## Crystals that contain iridium and their volume per atom and density

We calculated the volume per atom and density of 7 crystals that contain iridium with PBE+D3(BJ) in VASP 6.6.1. The results are collected in the table below. Unlike the other columns, the mean atomic mass is fixed by the formula and needs no calculation.

\begin{tabular}{lrrrr}
\hline
crystal & structure & volume per atom (Å³) & density (g/cm³) & mean atomic mass (u) \\
\hline
CaIrN2 & R-3m & 11.4 & 9.4 & 65.08 \\
IrO2 & P4\_2/mnm & 10.8 & 11.5 & 74.74 \\
IrO2 & rutile & 10.8 & 11.5 & 74.74 \\
LaIrSi3 & I4mm & 17.7 & 7.8 & 83.08 \\
NiPdIrWMo & Cm & 14.3 & 14.8 & 127.42 \\
NiPdIrWMo & P3m1 & 14.2 & 14.9 & 127.42 \\
TaIrTe4 & Pmn2\_1 & 25.2 & 9.7 & 147.26 \\
\hline
\end{tabular}

In general, the volume per atom is larger where the mean atomic mass is higher, although there are exceptions. IrO2 (P4_2/mnm) and CaIrN2 do not follow this tendency. IrO2 (P4_2/mnm) has the higher mean atomic mass (74.74 u against 65.08 u), but its volume per atom is smaller (10.8 Å³ against 11.4 Å³).